The shear modulus, elastic constant C44 and density of crystals that contain strontium

For 10 crystals that contain strontium, the shear modulus, elastic constant C44 and density were calculated with PBE using VASP, and the results are given in the following table.

\begin{tabular}{lrrr}
\hline
crystal & shear modulus (GPa) & C44 (GPa) & density (g/cm³) \\
\hline
Sr2HfSnO6 (P4/m) & 91.0 & 90.13 & 6.8 \\
Sr2PtSO6 (I4/m) & 42.6 & 14.40 & 6.8 \\
SrGa3 (Cu3Au type) & 26.5 & 30.72 & 5.3 \\
SrMg2Bi2 (P-3m1) & 21.8 & 22.90 & 5.6 \\
SrCd (CsCl type) & 14.4 & 19.58 & 4.9 \\
SrCuSb (half-Heusler) & 11.6 & 3.52 & 5.7 \\
SrBr2 (fluorite) & 9.8 & 5.32 & 4.0 \\
SrLi3GaTe4 (P-43m) & 9.2 & 7.87 & 4.0 \\
SrI2 (fluorite) & 6.8 & 2.77 & 4.3 \\
KSrI3 (P4/mbm) & 5.2 & 4.18 & 3.4 \\
\hline
\end{tabular}

Crystals with a higher shear modulus tended to have a higher density as well. Compared with SrCuSb, SrGa3 had a higher shear modulus, 26.5 GPa against 11.6 GPa, and yet a lower density, 5.3 g/cm³ against 5.7 g/cm³, contrary to the tendency.